## Worked example with crystals that contain selenium: volume per atom and density of states near the Fermi level

Here we look at 10 crystals that contain selenium. For each one, the table gives the volume per atom and density of states near the Fermi level as calculated with PBE using Quantum ESPRESSO.

| crystal | structure | volume per atom (Å³) | DOS within 0.2 eV of the Fermi level (states/eV per atom) |
|---|---|---|---|
| Cu2SeO | R-3m | 12.9 | 0.45 |
| Fe2TeSe | P-6m2 | 17.9 | 1.04 |
| GaSe | rock salt | 21.2 | 0.44 |
| Zr2TiSe6 | P-3m1 | 21.7 | 0.47 |
| Sc2TaNbSe6 | R3 | 22.5 | 0.51 |
| AuSnTeSe | R3m | 25.5 | 0.43 |
| BaSrTi2Se6 | P4/mmm | 25.7 | 0.37 |
| InSe | NiAs type | 26.2 | 0.37 |
| HfSnSe4 | Cmmm | 27.6 | 0.23 |
| Ba3WSe6 | Fm-3m | 33.4 | 0.42 |

One trend stands out: when the volume per atom is larger, the density of states near the Fermi level is in most cases lower. Not every pair follows it. Compare Sc2TaNbSe6 and Cu2SeO: the volume per atom of Sc2TaNbSe6 is 22.5 Å³, that of Cu2SeO is 12.9 Å³, but for the density of states near the Fermi level we find 0.51 states/eV per atom for Sc2TaNbSe6 and 0.45 states/eV per atom for Cu2SeO, so the density of states near the Fermi level of Sc2TaNbSe6 is higher.